## Calculated Poisson's ratio and longitudinal speed of sound for crystals of space group Pm

For 11 crystals of space group Pm, the table gives the Poisson's ratio and longitudinal speed of sound as calculated with PBEsol. The calculations were run in GPAW.

| crystal | Poisson's ratio | longitudinal speed of sound (km/s) |
|---|---|---|
| Al8As5P3 | 0.273 | 6.42 |
| CdGeH2O4 | 0.307 | 6.13 |
| Al4SbAs2P | 0.272 | 5.76 |
| MgZn2CdO4 | 0.378 | 5.62 |
| Zn2Cd2Se3S | 0.340 | 4.04 |
| GeSnS2 | 0.259 | 4.00 |
| Ge2TeSe | 0.221 | 3.81 |
| ZnCd2HgSe3S | 0.356 | 3.62 |
| ZnCd3Te2SeS | 0.348 | 3.48 |
| K4Na4AsPCl2 | 0.290 | 3.40 |
| ZnGeO2 | 0.263 | 3.27 |

Of all the crystals here, MgZn2CdO4 has the highest Poisson's ratio (0.378), while Ge2TeSe has the lowest (0.221). I don't see a clear connection between the Poisson's ratio and the longitudinal speed of sound in these results. The 5 crystals that contain cadmium have a mean Poisson's ratio of 0.346, the others one of 0.263.